Computed work function, density of states near the Fermi level and mean nearest-neighbour distance for films that contain silver

Here are the calculated work function, density of states near the Fermi level and mean nearest-neighbour distance of 10 films that contain silver. Method: PBEsol, run in GPAW 26.7.0.

| crystal | crystal structure | film | work function (eV) | DOS within 0.2 eV of the Fermi level (states/eV per atom) | mean nearest-neighbour distance (Å) |
|---|---|---|---|---|---|
| ScAg(110) | – | 10 Å, Sc at the surface | 3.7 | 1.074 | 2.829 |
| CoAg(110) | P4/nmm | 7.7 Å | 4.6 | 0.631 | 2.463 |
| ScZnAg2(110) | – | 10 Å, Zn at the surface | 4.2 | 0.525 | 2.765 |
| SrAg2As2(100) | P4/nmm | 4.4 Å | 4.1 | 0.478 | 2.664 |
| In3Ag2(001) | – | 11 Å, Ag at the surface | 4.3 | 0.467 | 2.942 |
| AgAu2Sn(10-10) | – | 8 Å, Ag at the surface | 4.6 | 0.414 | 2.707 |
| AlAg(10-10) | R-3m | 4.2 Å | 4.5 | 0.404 | 2.658 |
| Li3Ag2(11-20) | – | 8 Å, Ag at the surface | 4.1 | 0.338 | 2.633 |
| AgAu4(001) | C2/m | 6.1 Å | 5.1 | 0.327 | 2.796 |
| Ag3Au(10-10) | – | 10 Å, Au at the surface | 5.0 | 0.280 | 2.816 |

In this set, the mean nearest-neighbour distance does not follow the density of states near the Fermi level in any clear way.